Surface energy and mean nearest-neighbour distance of films with (010) faces

For 12 films with (010) faces, we calculated the surface energy and mean nearest-neighbour distance using MACE-MPA-0 as implemented in MACE, and the results are collected here.

```
crystal          crystal structure    film  surface energy (J/m²)  mean nearest-neighbour distance (Å)
SrTaNO2(010)                Pmc2_1  11.5 Å                    1.4                                 2.05
Na2Te(010)                    Pnma   4.8 Å                    0.3                                 3.01
AlIn2Sb2As(010)               Imm2  19.9 Å                    0.4                                 2.65
TiSi(010)                     Cmmm  16.5 Å                    1.2                                 2.61
Cd3Se2S(010)                Cmc2_1  11.0 Å                    0.2                                 2.58
TiTaAl3Co(010)                Amm2   3.7 Å                    1.7                                 2.48
FeCoB2(010)                   Amm2   7.2 Å                    2.6                                 1.93
MnCoP(010)                    Pnma   3.4 Å                    2.0                                 2.27
MoAsP(010)                  Cmc2_1  11.6 Å                    0.8                                 2.36
ZrGeO4(010)                   Cmmm  16.7 Å                    0.9                                 1.96
NiPtSi2(010)                Pmn2_1  16.2 Å                    1.7                                 2.35
HfO2(010)                 P2_12_12   5.1 Å                    2.1                                 1.97
```

The surface energy and the mean nearest-neighbour distance broadly move in opposite directions: where the surface energy is higher, the mean nearest-neighbour distance is mostly smaller. The trend does not hold for TiTaAl3Co(010) and ZrGeO4(010). Although TiTaAl3Co(010) has the higher surface energy (1.7 J/m² versus 0.9 J/m²), its mean nearest-neighbour distance of 2.48 Å is larger than the 1.96 Å of ZrGeO4(010). The 3 crystals that contain cobalt have a mean surface energy of 2.1 J/m², compared with 1.0 J/m² for the rest.